This table gives formation energies for 10 crystals that contain molybdenum. None of these values are measured. They come from rev-vdW-DF2 calculations carried out in Quantum ESPRESSO 7.5. Keep in mind that the mean atomic mass is taken from the formula and is not an outcome of the calculations.

| crystal | structure | mean atomic mass (u) | formation energy (eV/atom) |
|---|---|---|---|
| Mo4TeSe4S3 | P3m1 | 77 | -0.746 |
| HfMoTe2S2 | P3m1 | 99 | -0.784 |
| WMo3Se3S5 | Pm | 72 | -0.879 |
| WMoTe3S | Imm2 | 116 | -0.292 |
| MoSn3Se6S2 | P3m1 | 83 | -0.203 |
| WMo3Te5S3 | Pm | 100 | -0.472 |
| WMo3Te7Se | P3m1 | 120 | -0.240 |
| Mo3SnTe8 | P-6m2 | 119 | -0.135 |
| NbMoTe2Se2 | P3m1 | 100 | -0.523 |
| MoSnTe4 | P-3m1 | 121 | 0.024 |

Of all the crystals listed, MoSnTe4 has the highest formation energy, at 0.024 eV/atom. The lowest value belongs to WMo3Se3S5, at -0.879 eV/atom. The mean atomic mass and the formation energy tend to go together in this table: a higher mean atomic mass usually comes with a higher formation energy. WMo3Te5S3 and MoSn3Se6S2 go against this trend. WMo3Te5S3 has the higher mean atomic mass of the two (100 u against 83 u), yet its formation energy (-0.472 eV/atom) is lower than that of MoSn3Se6S2 (-0.203 eV/atom).